**Minimum direct gap, ionisation energy, electron affinity and mean nearest-neighbour distance of sheets that contain selenium**

Below are 8 sheets that contain selenium with their minimum direct gap, ionisation energy, electron affinity and mean nearest-neighbour distance. We computed them with LDA, using GPAW 26.7.0.

| crystal | form | minimum direct gap (eV) | ionisation energy (eV) | electron affinity (eV) | mean nearest-neighbour distance (Å) |
|---|---|---|---|---|---|
| TaReSe4 | single layer | 1.342 | 5.5 | 4.2 | 2.498 |
| HfSeS | turned 180°, S over S | 1.389 | 5.8 | 5.3 | 2.552 |
| Bi3SbSe6 | single layer | 1.038 | 5.9 | 5.3 | 2.822 |
| WSeS | 4 layers | 1.795 | 4.7 | 3.9 | 2.427 |
| Bi2Te2Se | turned 180°, Te over Te | 0.765 | 5.4 | 4.8 | 3.012 |
| MoSe2 | parallel, Se over Se | 1.605 | 5.6 | 4.1 | 2.498 |
| HfSe2 | 4 layers | 1.220 | 5.5 | 5.4 | 2.635 |
| WSe2 | turned 180°, Se over Se | 1.750 | 5.4 | 3.9 | 2.506 |

The mean nearest-neighbour distance is largest for Bi2Te2Se, with 3.012 Å, and smallest for WSeS, with 2.427 Å. Where the minimum direct gap is larger, the mean nearest-neighbour distance is usually smaller. Not all crystals follow this. WSe2 has a larger minimum direct gap than TaReSe4, 1.750 eV against 1.342 eV. Its mean nearest-neighbour distance, 2.506 Å, is still larger than the 2.498 Å of TaReSe4.